Lattice parameter a and longitudinal speed of sound: results for crystals of space group R3 that contain oxygen

Below are 11 crystals of space group R3 that contain oxygen with their lattice parameter a and longitudinal speed of sound. We computed them with SevenNet-0, using SevenNet 0.13.0.

| crystal | a (Å) | longitudinal speed of sound (km/s) |
|---|---|---|
| Mg2Zn3CdO6 | 5.8183 | 5.92 |
| FeSnBi2O6 | 5.8014 | 3.85 |
| Ti2RuBiO6 | 5.4154 | 4.87 |
| ZnCdGeSnO6 | 5.3302 | 4.81 |
| MgHfCdGeO6 | 5.2860 | 6.24 |
| Ti2MnCdO6 | 5.2507 | 6.41 |
| ScAl2SbO6 | 5.2477 | 6.98 |
| Al2RuBiO6 | 5.2188 | 5.55 |
| Li2TaSbO6 | 5.2002 | 6.25 |
| ScAl2InO6 | 5.1540 | 7.58 |
| Mg2HfSiO6 | 5.0990 | 6.83 |

Of all crystals here, Mg2Zn3CdO6 has the largest lattice parameter a (5.8183 Å) and Mg2HfSiO6 the smallest lattice parameter a (5.0990 Å). In most cases, the crystal with the larger lattice parameter a has the lower longitudinal speed of sound. The trend fails for Mg2Zn3CdO6 and ZnCdGeSnO6. Mg2Zn3CdO6 has the larger lattice parameter a of the two, 5.8183 Å against 5.3302 Å. Still, its longitudinal speed of sound is higher, at 5.92 km/s against 4.81 km/s. A further case is MgHfCdGeO6 against Al2RuBiO6. With 5.2860 Å, MgHfCdGeO6's lattice parameter a is larger than the 5.2188 Å of Al2RuBiO6. Even so, MgHfCdGeO6's longitudinal speed of sound of 6.24 km/s is higher than the 5.55 km/s of Al2RuBiO6.